### Computed elastic constant C13, mean nearest-neighbour distance and minimum optical phonon frequency across crystals that contain lead

Runs with rev-vdW-DF2 in VASP give the elastic constant C13, mean nearest-neighbour distance and minimum optical phonon frequency of 15 crystals that contain lead shown below. The atomic mass column needs no calculation. Each value derives from the formula.

```
crystal,C13 (GPa),mean nearest-neighbour distance (Å),mean atomic mass (u),min. optical phonon at Γ (cm⁻¹)
PbTiO3 (P4mm),72.6,2.0132,60.6,89
SnPb3O6 (R3),45.3,2.1616,83.6,80
Ag2PbPI (P3m1),29.2,2.6796,116.2,35
Ag2PbSbI (P3m1),26.8,2.8739,134.3,22
HgPbS2 (R3m),26.7,2.6452,118.0,19
Ag2PbBiI (P3m1),26.0,2.9465,151.8,21
SnPbO2 (P4mm),17.0,2.2585,89.5,98
SnPbCl4 (R-3m),15.3,2.9004,78.0,21
MgPbO2 (P4mm),13.7,2.1048,65.9,180
CdPb2Cl6 (P3m1),12.8,2.8347,82.2,20
CdPb2Br6 (P3m1),10.4,2.9743,111.8,13
PbIBr (P3m1),10.0,3.1265,138.0,62
SnPbI4 (R-3m),8.9,3.2263,138.9,19
CdPb2I6 (P3m1),8.9,3.1728,143.1,15
ZrPbBr6 (P312),2.8,2.6932,97.2,11
```

As a rule, where the mean nearest-neighbour distance is larger, the elastic constant C13 is lower. Not every pair follows the rule. The mean nearest-neighbour distance of Ag2PbSbI is larger than that of MgPbO2, 2.8739 Å against 2.1048 Å, yet its elastic constant C13, 26.8 GPa, is higher than that of MgPbO2, 13.7 GPa. Crystals that contain oxygen (4 in the table) average 37.1 GPa in elastic constant C13, against 16.2 GPa for the others. The highest elastic constant C13 belongs to PbTiO3 (72.6 GPa), the lowest to ZrPbBr6 (2.8 GPa).